Effective electron mass and minimum direct gap of crystals of two elements

The table lists the effective electron mass and minimum direct gap of 10 crystals of two elements, calculated with r2SCAN in VASP. The structures used here are those relaxed with PBE+D3(BJ). The column of mean atomic mass is derived from the formula and is not a result of the calculations.

```
crystal,structure,electron mass (mₑ),minimum direct gap (eV),mean atomic mass (u)
MgCl2,R-3m,0.38,6.405,31.7
CaCl2,R-3m,0.89,6.200,37.0
BaO,P4/nmm,0.79,4.211,76.7
SrO,P4/nmm,0.40,3.929,51.8
ZnO,rock salt,0.21,2.821,40.7
TeO2,Pbca,0.50,2.397,53.2
HfS2,CdI2 type,0.58,2.151,80.9
MoS2,R3m,0.61,1.887,53.4
MoSe2,R3m,0.57,1.638,84.6
MoSe2,P6_3/mmc,0.52,1.562,84.6
```

The minimum direct gap ranges from 1.562 eV for MoSe2 (P6_3/mmc) to 6.405 eV for MgCl2. The mean atomic mass tends to fall as the minimum direct gap rises.

Compare BaO with ZnO: the minimum direct gap is 4.211 eV and 2.821 eV, so BaO has the larger minimum direct gap. The mean atomic mass of BaO (76.7 u) is nevertheless higher than that of ZnO (40.7 u). The 3 crystals that contain molybdenum have a mean minimum direct gap of 1.696 eV. The others have a mean of 4.016 eV.